### Calculated elastic constant C13, elastic constant C11 and volume per atom for crystals that contain zinc

Using SevenNet 0.13.0 with SevenNet-l3i5, we calculated the elastic constant C13, elastic constant C11 and volume per atom for 10 crystals that contain zinc. The table shows what came out.

| crystal | structure | C13 (GPa) | C11 (GPa) | volume per atom (Å³) |
|---|---|---|---|---|
| ZnCu2O3 | P-3m1 | 127.5 | 225.2 | 9.728 |
| ZnIn2SiO6 | R-3 | 58.3 | 281.1 | 10.839 |
| ZrTiZn2O6 | R3 | 80.2 | 257.4 | 11.428 |
| Zn5CuO6 | P3m1 | 96.2 | 177.6 | 12.307 |
| Mg2ZnCdS4 | P4/mmm | 55.4 | 113.7 | 18.563 |
| Zn7SeS6 | R3m | 41.6 | 114.1 | 20.717 |
| MgZn4S5 | R3m | 41.4 | 109.4 | 20.785 |
| Rb2ZnCoCl6 | P-3m1 | 5.6 | 25.4 | 26.585 |
| ZnSnTe2 | R-3m | 32.3 | 53.2 | 28.201 |
| Zn2CdHg3Se6 | P3m1 | 32.4 | 63.6 | 28.293 |

Of the crystals in the table, ZnIn2SiO6 has the highest elastic constant C11, at 281.1 GPa, and Rb2ZnCoCl6 has the lowest elastic constant C11, at 25.4 GPa. Crystals with a higher elastic constant C11 mostly have a smaller volume per atom. Not every pair fits. Zn2CdHg3Se6 has an elastic constant C11 of 63.6 GPa and Rb2ZnCoCl6 one of 25.4 GPa, so the elastic constant C11 of Zn2CdHg3Se6 is higher, but the volume per atom of Zn2CdHg3Se6 is larger: 28.293 Å³, compared with 26.585 Å³ for Rb2ZnCoCl6.